The table below gives the gap between filled and empty levels, outward shift of the neighbours, defect formation energy and maximum shift of a host atom of 10 point defects in crystals that contain oxygen. All values were calculated with LDA in the unnamed code.

| crystal | crystal structure | defect | gap between filled and empty levels (eV) | mean outward shift of neighbours (Å) | defect formation energy (eV) | max. shift of a host atom (Å) |
|---|---|---|---|---|---|---|
| Na3ClO | Pm-3m | Cl vacancy, cell of 39 atoms | 0.000 | 0.0 | 4.554 | 0.0 |
| NaIO4 | I4_1/a | Na vacancy, cell of 23 atoms | 0.000 | 0.0 | 6.256 | 0.1 |
| Y2O3 | R-3c | O vacancy, cell of 29 atoms | 1.118 | 0.1 | 0.701 | 0.1 |
| Hf3Ti3N4O6 | Amm2 | Hf-on-Ti antisite (next to 3 N and 3 O), cell of 48 atoms | 1.972 | 0.1 | -0.967 | 0.1 |
| La3YO6 | Cm | Y-on-La antisite (site 2 of 3), cell of 30 atoms | 3.777 | -0.1 | -0.332 | 0.1 |
| La3LuO6 | Cm | O vacancy (site 5 of 6), cell of 29 atoms | 0.269 | 0.0 | 7.126 | 0.2 |
| LiTiPO5 | Pnma | O vacancy (site 1 of 4), cell of 31 atoms | 2.283 | -0.2 | 5.022 | 0.2 |
| AlGaO3 | R3c | Al vacancy, cell of 39 atoms | 0.000 | 0.2 | 13.073 | 0.2 |
| Zr2HfTiO8 | I-4 | Ti vacancy, cell of 47 atoms | 0.000 | 0.3 | 16.206 | 0.3 |
| Li2SiO3 | Cmc2_1 | Li-on-Si antisite, cell of 48 atoms | 0.140 | 0.2 | 10.588 | 0.5 |

In most cases, the crystals with a larger gap between filled and empty levels are those with a lower defect formation energy. The tendency does not hold for the O vacancy in La3LuO6 and the Cl vacancy in Na3ClO. With 0.269 eV against 0.000 eV, the O vacancy in La3LuO6 has the larger gap between filled and empty levels, but with 7.126 eV against 4.554 eV, its defect formation energy is higher. We also find the tendency broken for the O vacancy in LiTiPO5 relative to the O vacancy in Y2O3. Even though the gap between filled and empty levels of the O vacancy in LiTiPO5 is larger (2.283 eV, against 1.118 eV for the O vacancy in Y2O3), the computed defect formation energy of the O vacancy in LiTiPO5, 5.022 eV, is higher than the 0.701 eV obtained for the O vacancy in Y2O3. The defects are neutral, and their energies are for atoms exchanged with the pure elements.